Point defects in crystals that contain copper and their calculated distance to the site's neighbours, substitution energy and change in volume per atom

The table below lists the distance to the site's neighbours, substitution energy and change in volume per atom of 12 point defects in crystals that contain copper, all calculated with PET-OMat-S in UPET 0.3.1.

```
crystal    crystal structure                                                               defect  mean distance to neighbours (Å)  substitution energy (eV)  change in volume (%)
Cu                       fcc                                           Mg-doped, cell of 27 atoms                             2.60                    -0.108                   1.7
Al5CuW2                 Cmmm  Ni-doped, +1.6% biaxial strain in the (110) plane, cell of 32 atoms                             2.72                    -0.016                  -0.2
Cu4SbAs                 P4mm                                           Ge-doped, cell of 24 atoms                             2.67                     0.066                  -0.3
KCuH3                 I4/mcm                                           Rb-doped, cell of 40 atoms                             2.90                     0.178                   1.8
MgCu4Sn                F-43m                                           Sb-doped, cell of 24 atoms                             2.99                     0.325                   0.5
Al4CuIr                 I422                                           Zn-doped, cell of 24 atoms                             3.01                     0.444                   0.4
CoCuSi4                 R-3m                                           Ni-doped, cell of 24 atoms                             2.36                     0.520                   0.8
GaCuTe2                  R3m                                           Pb-doped, cell of 28 atoms                             3.09                     0.824                   5.8
TiAlCu2              Heusler                                           Cd-doped, cell of 32 atoms                             2.69                     1.002                   1.2
AlNiCu                  I4mm                                           In-doped, cell of 27 atoms                             2.74                     1.443                   2.4
Al3CuRu                 I4mm                                           Sn-doped, cell of 25 atoms                             2.77                     1.534                   2.5
ScCu2N2Cl              P-6m2                                           Sr-doped, cell of 24 atoms                             2.47                     3.343                   4.2
```

Knowing the distance to the site's neighbours of a crystal in this table tells us little about its change in volume per atom.

The defect energies refer to atoms exchanged with the pure elements, and the defects themselves are neutral.